The change in volume per atom, substitution energy and distance to the site's neighbours of 9 germanium-doped crystals, calculated at the MACE-MPA-0 level with MACE 0.3.16, are listed in the table.

| crystal | crystal structure | defect | change in volume (%) | substitution energy (eV) | mean distance to neighbours (Å) |
|---|---|---|---|---|---|
| SiO2 | P3_121 | Ge-doped, cell of 27 atoms | 0.63 | 3.676 | 1.748 |
| Al3InN4 | P3m1 | Ge-doped, cell of 32 atoms | 0.89 | 2.546 | 1.922 |
| AlSi2O6 | C222 | Ge-doped, cell of 36 atoms | −0.47 | 1.533 | 1.744 |
| La2AlGaO6 | R-3 | Ge-doped, cell of 40 atoms | −0.50 | 1.157 | 1.931 |
| Ta2Si | Ibam | Ge-doped, −1% biaxial strain in the (100) plane, cell of 24 atoms | 0.34 | 0.926 | 2.625 |
| Ga4In2As5P | Pm | Ge-doped, cell of 24 atoms | −1.38 | 0.904 | 2.517 |
| Co3RhSi4 | R3 | Ge-doped, cell of 32 atoms | 0.78 | 0.808 | 2.635 |
| TaNbAl6 | C2/m | Ge-doped, cell of 24 atoms | −0.07 | 0.503 | 2.811 |
| SrBi2O6 | P-31m | Ge-doped, cell of 27 atoms | −3.97 | −1.352 | 1.940 |

A higher substitution energy is generally accompanied by a smaller distance to the site's neighbours, although the trend is not strict. This tendency is not followed by Ge-doped Ta2Si and Ge-doped SrBi2O6. Although the substitution energy of Ge-doped Ta2Si is higher (0.926 eV against −1.352 eV), its distance to the site's neighbours of 2.625 Å is larger than the 1.940 Å of Ge-doped SrBi2O6. The highest substitution energy is found for Ge-doped SiO2 (3.676 eV), the lowest for Ge-doped SrBi2O6 (−1.352 eV). The defect energies are calculated for neutral defects, with atoms exchanged with the pure elements.